Here we have 12 crystals that contain silicon, and for each of them the estimated Vickers hardness and elastic constant C12 as calculated with PET-OMAD-S. The calculations were run in UPET.

```
crystal             estimated Vickers hardness (GPa)  C12 (GPa)
SiC7 (P3m1)                                       49      161.2
Si4GeCN8 (R3m)                                    21       94.0
Si2GeSnC2 (I-4m2)                                 11       65.0
Si5Ge4Sn3C4 (P3m1)                                 7       60.5
Si9C (R3m)                                         8       59.0
Si9Sn (I-4)                                        7       51.3
Si3Ge (R3m)                                        7       50.9
Si5Ge4Sn3 (P3m1)                                   5       43.5
Si3GeSn2 (P3m1)                                    4       39.6
Si3Ge9Sn4 (P3m1)                                   5       39.5
Si2GeSn3 (I-4m2)                                   4       31.3
SiGe9 (I-4m2)                                      6       26.4
```

On the whole, crystals with a higher elastic constant C12 also have a higher estimated Vickers hardness, though the pattern is not without exceptions. One exception is Si3GeSn2 compared with SiGe9. Although the elastic constant C12 of Si3GeSn2 is higher, at 39.6 GPa against 26.4 GPa, its estimated Vickers hardness of 4 GPa is lower than the 6 GPa of SiGe9. The highest elastic constant C12 in the table belongs to SiC7, at 161.2 GPa, and the lowest to SiGe9, at 26.4 GPa. Among the crystals, 5 contain carbon. Their mean elastic constant C12 is 87.9 GPa, whereas that of the others is 40.4 GPa.